Films with (110) faces: calculated density of states near the Fermi level and work function

Below are 8 films with (110) faces. For each one, VASP calculations at the r2SCAN+rVV10 level give the density of states near the Fermi level and work function shown. The crystal structures were relaxed with PBE before these calculations.

```
crystal        crystal structure    film  DOS within 0.2 eV of the Fermi level (states/eV per atom)  work function (eV)
Ta2W(110)                 P4/mmm   4.6 Å                                                        1.1               4.679
ScAg(110)              CsCl type  12.2 Å                                                        0.9               3.780
HfCoSi(110)         half-Heusler   4.1 Å                                                        0.8               3.607
Mo(110)                      bcc  17.9 Å                                                        0.7               4.696
GaCo(110)              CsCl type   8.2 Å                                                        0.7               4.991
LaPtGe(110)               I4_1md   6.1 Å                                                        0.6               3.625
Fe3Co(110)                 Fm-3m   8.0 Å                                                        0.6               4.961
Hf2Ta3C5(110)             I4/mmm   4.5 Å                                                        0.3               3.110
```

Of all entries, Ta2W(110) shows the highest density of states near the Fermi level (1.1 states/eV per atom) and Hf2Ta3C5(110) the lowest (0.3 states/eV per atom). The work function and the density of states near the Fermi level show no clear relation in this table.